The table lists the volume per atom and c-axis phonon-limited hole mobility at 300 K of 13 crystals that contain phosphorus, which I calculated with r2SCAN in VASP. The mobility also draws on other calculations: HSE06 bands from VASP, and GGA electron–phonon couplings from Quantum ESPRESSO.

```
crystal            volume per atom (Å³)  c-axis phonon-limited hole mobility at 300 K (cm²/(V s))
Al2InP3 (P3m1)                   22.131                                                     19.72
Al2BAsP2 (P3m1)                  18.337                                                     38.32
Al2GaAsP2 (P3m1)                 21.177                                                     51.91
AlIn2P3 (P3m1)                   23.873                                                     64.91
AlP (P4_2/mnm)                   21.420                                                     65.02
Al2AsP (R3m)                     21.637                                                     67.19
Ga3AsP2 (P3m1)                   21.044                                                    121.73
Al2GaP3 (I-4m2)                  20.410                                                    138.32
AlGa2P3 (P3m1)                   20.313                                                    147.95
Al2GaAsP2 (I-4m2)                21.180                                                    168.86
In3AsP2 (I-4m2)                  26.623                                                    201.55
GaInP2 (P-4m2)                   22.866                                                    226.92
GaB2SbP2 (P3m1)                  16.662                                                    461.44
```

There is no clear pattern connecting the volume per atom with the c-axis phonon-limited hole mobility at 300 K in these data. At the top of the range in c-axis phonon-limited hole mobility at 300 K is GaB2SbP2 with 461.44 cm²/(V s), at the bottom Al2InP3 with 19.72 cm²/(V s).